Using SevenNet, the densities of 10 crystals that contain oxygen were calculated with SevenNet-0. The results are set out in the table below. The mean atomic mass is not a result of the calculations. It follows directly from the chemical formula.

| crystal | density (g/cm³) | mean atomic mass (u) |
|---|---|---|
| HfTiO4 (P4/nbm) | 7.622 | 48 |
| Ba2CuWO6 (I4/mmm) | 7.260 | 62 |
| Zr3HfO8 (P4/mmm) | 7.135 | 48 |
| Zr2HfNbO8 (I-42m) | 7.008 | 48 |
| ZnSn4O5 (R-3m) | 6.805 | 62 |
| MgCd5O6 (P31m) | 5.847 | 57 |
| TiV2WO8 (Pm) | 5.757 | 38 |
| GaFeO3 (R-3) | 5.587 | 35 |
| Ge2N2O (Cc) | 4.575 | 38 |
| LiMnO2 (Pmmn) | 4.009 | 23 |

There is a tendency for density and mean atomic mass to go together: a higher density generally comes with a higher mean atomic mass. Not every pair fits, however. For HfTiO4 and ZnSn4O5 the density is 7.622 g/cm³ and 6.805 g/cm³, and the mean atomic mass is 48 u and 62 u, so the higher density here goes with the lower mean atomic mass. Density is the mean atomic mass divided by the volume per atom. For ZnSn4O5 the mean atomic mass is larger than for HfTiO4, but the volume per atom is 15.13 Å³ against 10.54 Å³, and this extra room is why ZnSn4O5 ends up less dense. Likewise, Zr3HfO8 and MgCd5O6 do not follow the pattern. The density of Zr3HfO8 is higher than that of MgCd5O6 (7.135 g/cm³ and 5.847 g/cm³ respectively), whereas its mean atomic mass is lower (48 u against 57 u). The heavier atoms of MgCd5O6 would by themselves make it denser than Zr3HfO8. They occupy more space, however, at 16.15 Å³ per atom against 11.25 Å³, and this is what makes MgCd5O6 the less dense crystal, because density is the mean atomic mass divided by the volume per atom. If we separate the 3 crystals that contain hafnium from the rest, we find a mean density of 7.255 g/cm³ for them and of 5.691 g/cm³ for the others.

These calculations cannot tell us whether every crystal listed can be made in practice, and several exist only on paper.